## On the mean nearest-neighbour distance, electron affinity and minimum direct gap of films with (100) faces that contain nitrogen

Using VASP with PBEsol, the mean nearest-neighbour distance, electron affinity and minimum direct gap were computed for 15 films with (100) faces that contain nitrogen. The table below summarises the results.

```
crystal         crystal structure                    film  mean nearest-neighbour distance (Å)  electron affinity (eV)  minimum direct gap (eV)
Y2Sc3N5(100)                    –  10 Å, Y at the surface                               2.1370                     2.8                      0.4
ScInN2(100)                  C2/m                   6.9 Å                               2.2191                     2.8                      1.9
Y2Si3N4O3(100)            P-42_1m                   3.8 Å                               1.7787                     2.4                      2.6
Mg2SiSnN4(100)                I-4                   4.7 Å                               1.8979                     3.6                      1.0
TaNO(100)                    C2/m                  12.4 Å                               1.9283                     4.7                      2.4
ZnSiN2(100)                Pna2_1                  10.5 Å                               1.7644                     3.6                      2.1
CsCSN(100)                   Pnma                   4.0 Å                               1.7574                     1.5                      4.4
Cu2IN(100)                     C2                   4.7 Å                               1.9248                     5.0                      0.4
GaAlN2(100)                Pmn2_1                   4.7 Å                               1.8398                     3.9                      1.6
MgSiN2(100)                Pna2_1                   5.3 Å                               1.7449                     2.5                      2.4
InAlN2(100)                Pna2_1                   8.6 Å                               1.8945                     4.3                      1.2
Sc5InN6(100)                 C2/m                   9.6 Å                               2.1110                     2.9                      0.7
AlGa2N3(100)               Cmc2_1                   4.7 Å                               1.8537                     4.1                      1.5
CsCNO(100)                   Pnma                  11.7 Å                               1.6704                     1.4                      4.4
Ga3AsN2(100)                 Imm2                   5.1 Å                               1.9893                     4.3                      1.3
```

A smaller mean nearest-neighbour distance was usually found in the crystals whose minimum direct gap was larger. This tendency did not hold for ScInN2(100) and Mg2SiSnN4(100). Although ScInN2(100) had the larger minimum direct gap (1.9 eV against 1.0 eV), its mean nearest-neighbour distance of 2.2191 Å was larger than the 1.8979 Å of Mg2SiSnN4(100). The mean nearest-neighbour distance ranged from 1.6704 Å for CsCNO(100) to 2.2191 Å for ScInN2(100).